# Minimum direct gap and lattice parameter b computed for crystals of space group Pm that contain nitrogen

The table below lists the minimum direct gap and lattice parameter b of 7 crystals of space group Pm that contain nitrogen, calculated with optB88-vdW in SIESTA.

```json
[
  {"crystal": "YGaIn2N4", "minimum direct gap (eV)": 0.680, "b (Å)": 3.56},
  {"crystal": "Hf2GeN4", "minimum direct gap (eV)": 1.243, "b (Å)": 3.42},
  {"crystal": "Hf3Ge3N8", "minimum direct gap (eV)": 1.438, "b (Å)": 3.31},
  {"crystal": "Ge3Sn3N8", "minimum direct gap (eV)": 0.234, "b (Å)": 3.31},
  {"crystal": "Al2GaInN4", "minimum direct gap (eV)": 1.694, "b (Å)": 3.25},
  {"crystal": "Si3Ge3N8", "minimum direct gap (eV)": 2.997, "b (Å)": 3.03},
  {"crystal": "Si2GeN4", "minimum direct gap (eV)": 3.513, "b (Å)": 3.00}
]
```

The lattice parameter b ranges from 3.00 Å for Si2GeN4 to 3.56 Å for YGaIn2N4. Crystals with a larger minimum direct gap tend to have a smaller lattice parameter b. The trend does not hold for every pair. Hf2GeN4 has the larger minimum direct gap (1.243 eV against 0.234 eV), yet its lattice parameter b is larger than that of Ge3Sn3N8 (3.42 Å against 3.31 Å).